The following table presents the minimum optical phonon frequency and maximum zone-centre phonon frequency without LO shift of 12 crystals of space group R-3m, as calculated with PET-OMAD-S using UPET.

| crystal | min. optical phonon at Γ (cm⁻¹) | max. phonon at Γ, no LO shift (cm⁻¹) |
|---|---|---|
| Cd4TeS3 | 51.0 | 249.0 |
| LiHF2 | 159.5 | 1799.1 |
| Ti3VC2N2 | 165.9 | 709.9 |
| Ba2CuIO2 | 39.3 | 637.9 |
| YSc4N5 | 116.3 | 643.4 |
| ZrSn3Se8 | 42.5 | 232.9 |
| MgZrH6 | 109.5 | 1283.9 |
| TiAlC2 | 238.0 | 720.2 |
| Sc4AlN5 | 126.6 | 679.8 |
| NaInO2 | 142.8 | 465.4 |
| ZnPbSe2 | 38.4 | 160.1 |
| CuSbS2 | 51.4 | 266.8 |

Crystals with a higher minimum optical phonon frequency generally have a higher maximum zone-centre phonon frequency without LO shift as well, although the relation is not strict. One deviation concerns NaInO2 and MgZrH6. The minimum optical phonon frequency is higher for NaInO2, at 142.8 cm⁻¹ against 109.5 cm⁻¹, but the maximum zone-centre phonon frequency without LO shift of NaInO2, 465.4 cm⁻¹, is lower than that of MgZrH6, 1283.9 cm⁻¹. Of all the entries, TiAlC2 shows the highest minimum optical phonon frequency (238.0 cm⁻¹), while ZnPbSe2 shows the lowest minimum optical phonon frequency (38.4 cm⁻¹).